For 7 arsenic-doped crystals, the change in volume per atom and substitution energy were calculated with PET-OMAD-S using UPET, and the results are collected in the following table.

| crystal | crystal structure | defect | change in volume (%) | substitution energy (eV) |
|---|---|---|---|---|
| Li15Si4 | I-43d | As-doped, cell of 38 atoms | -0.21 | -1.842 |
| Si4GeC3 | Amm2 | As-doped, cell of 32 atoms | -0.04 | -0.329 |
| IrSnSe | P2_1/c | As-doped, cell of 36 atoms | -0.92 | 0.266 |
| Si5Ge7 | C2 | As-doped, cell of 36 atoms | 0.28 | 0.404 |
| Pd4SiGe | P-6 | As-doped, cell of 36 atoms | 0.23 | 0.586 |
| Pb2SeS | R-3m | As-doped, cell of 28 atoms | 0.13 | 1.303 |
| Ni3Pd2Pt3Si4 | Pm | As-doped, cell of 24 atoms | 1.78 | 1.506 |

In general, the change in volume per atom is larger where the substitution energy is higher, with some exceptions. A case that does not fit is that of As-doped Pb2SeS and As-doped Si5Ge7. The substitution energy is 1.303 eV for As-doped Pb2SeS and 0.404 eV for As-doped Si5Ge7, and the change in volume per atom is 0.13 % and 0.28 %, so the crystal with the higher substitution energy here has the smaller change in volume per atom. The largest change in volume per atom in the table belongs to As-doped Ni3Pd2Pt3Si4 (1.78 %), while As-doped IrSnSe has the smallest (-0.92 %).

Defect energies here refer to neutral defects and to atoms exchanged with the pure elements.